**Films with (001) faces: minimum direct gap and ionisation energy**

For 10 films with (001) faces, minimum direct gap and ionisation energy were calculated with HSE06@PBE using GPAW. The results are tabulated below. All structures had been relaxed with PBEsol before these calculations.

| crystal | crystal structure | film | minimum direct gap (eV) | ionisation energy (eV) |
|---|---|---|---|---|
| Ta2ZnO6(001) | C2 | 17.5 Å | 5.893 | 7.35 |
| NaLaO2(001) | I4_1/amd | 11.4 Å | 3.280 | 4.26 |
| Si(001) | diamond | 14.9 Å, H-capped | 1.592 | 5.24 |
| LiI(001) | rock salt | 14.8 Å | 5.238 | 6.56 |
| SiO2(001) | C2/c | 13.7 Å | 3.946 | 8.07 |
| CsCl(001) | rock salt | 3.5 Å | 5.620 | 6.66 |
| LiCl(001) | rock salt | 10.2 Å | 7.153 | 8.04 |
| CsHgSe(001) | – | 7 Å, Cs at the surface | 1.802 | 2.74 |
| K4NaCl5(001) | I4/m | 6.1 Å | 6.206 | 7.29 |
| InSe(001) | Pnnm | 4.1 Å | 1.920 | 5.70 |

SiO2(001) has the highest ionisation energy in the table, 8.07 eV. The lowest ionisation energy, 2.74 eV, belongs to CsHgSe(001). The ionisation energy and the minimum direct gap largely follow each other: a higher ionisation energy usually comes with a larger minimum direct gap.

Against this tendency, SiO2(001) has a higher ionisation energy than K4NaCl5(001) (8.07 eV against 7.29 eV) and still a smaller minimum direct gap (3.946 eV against 6.206 eV). SiO2(001) and LiCl(001) have nearly the same ionisation energy (8.07 eV and 8.04 eV) but clearly different minimum direct gap (3.946 eV and 7.153 eV). The mean ionisation energy is 7.33 eV for the 3 crystals that contain chlorine and 5.70 eV for the remainder.